Computed elastic constant C33, transverse speed of sound and mean nearest-neighbour distance for a set of crystals of space group P3m1

For 15 crystals of space group P3m1, the elastic constant C33, transverse speed of sound and mean nearest-neighbour distance were calculated with PET-OMAD-S. The program used was UPET. The table below shows the results.

```
crystal	C33 (GPa)	transverse speed of sound (km/s)	mean nearest-neighbour distance (Å)
TaNbVN3	734.82	4.5	2.147
ZrNb3Al2C2	271.41	4.0	2.357
CaGaSiH	66.62	3.3	2.069
GaBAs2	225.88	3.2	2.200
SiGe11	139.05	2.9	2.438
Al2AsN	198.30	2.9	2.053
Ga3InB2As6	183.71	2.7	2.282
AlIn4BP6	159.76	2.6	2.370
Si3Ge9Sn4	116.31	2.5	2.484
SiSn7	79.27	1.9	2.735
MgCdHgS3	88.08	1.8	2.488
ZnBeHgTe3	96.93	1.7	2.564
GePb5C4	110.42	1.6	2.335
Cd2HgSeS2	87.08	1.6	2.546
Cd3Te2Se	69.90	1.6	2.721
```

Of all crystals in the table, SiSn7 has the largest mean nearest-neighbour distance and Al2AsN the smallest. When the crystals are compared by mean nearest-neighbour distance, those with a larger mean nearest-neighbour distance mostly have a lower transverse speed of sound. The tendency does not hold for Si3Ge9Sn4 and GePb5C4. For Si3Ge9Sn4, the mean nearest-neighbour distance is 2.484 Å and the transverse speed of sound is 2.5 km/s. For GePb5C4, they are 2.335 Å and 1.6 km/s. So Si3Ge9Sn4 has the larger mean nearest-neighbour distance but the higher transverse speed of sound. ZrNb3Al2C2 and Al2AsN break the tendency too. The mean nearest-neighbour distance of ZrNb3Al2C2 is larger, at 2.357 Å compared with 2.053 Å for Al2AsN, but its transverse speed of sound is higher, at 4.0 km/s compared with 2.9 km/s. For ZrNb3Al2C2 and AlIn4BP6, the mean nearest-neighbour distance is 2.357 Å and 2.370 Å, respectively, which is nearly the same. The transverse speed of sound is 4.0 km/s and 2.6 km/s, which is clearly different.